Table of maximum atomic spin moment, volume per atom and formation energy for crystals that contain europium

For 11 crystals that contain europium, the table gives the maximum atomic spin moment, volume per atom and formation energy as calculated in VASP at the PBE+U level.

| crystal | structure | max. spin moment of an atom (μB) | volume per atom (Å³) | formation energy (eV/atom) |
|---|---|---|---|---|
| Eu2Mn15Ga2C3 | R-3m | 6.62 | 12.76 | 0.02 |
| Eu2Lu2Ni2C5 | Pmm2 | 6.66 | 15.19 | -0.11 |
| Sr3EuTi4O12 | P4/mmm | 6.68 | 12.26 | -3.55 |
| EuRe2SiB | Cmcm | 6.63 | 16.82 | -0.19 |
| EuLu2Se4 | Pnma | 6.74 | 26.80 | -2.19 |
| BaEu2Cu4Si16 | I4/mmm | 6.71 | 17.99 | -0.06 |
| Eu4In12Pd | Im-3m | 6.74 | 26.89 | -0.40 |
| KEu2GaP2 | Ibam | 6.72 | 27.18 | -0.54 |
| SrEu2Ti3O9 | P6_3/mmc | 6.70 | 12.67 | -3.50 |
| Ba3Eu2Hg5Sn | P-6m2 | 6.79 | 34.72 | -0.42 |
| EuZn2AlPd2 | P6/mmm | 6.73 | 18.75 | -0.61 |

Ba3Eu2Hg5Sn has the largest maximum atomic spin moment in the table, 6.79 μB, and Eu2Mn15Ga2C3 has the smallest maximum atomic spin moment, 6.62 μB. The volume per atom and the maximum atomic spin moment tend to rise together: a larger volume per atom usually comes with a larger maximum atomic spin moment.

EuRe2SiB and SrEu2Ti3O9 run counter to this tendency. The volume per atom of EuRe2SiB (16.82 Å³) exceeds that of SrEu2Ti3O9 (12.67 Å³), whereas the maximum atomic spin moment of EuRe2SiB (6.63 μB) is smaller than that of SrEu2Ti3O9 (6.70 μB). Also compare Eu2Mn15Ga2C3 with Sr3EuTi4O12. Although the volume per atom of Eu2Mn15Ga2C3 is larger (12.76 Å³ versus 12.26 Å³), its maximum atomic spin moment is smaller (6.62 μB versus 6.68 μB).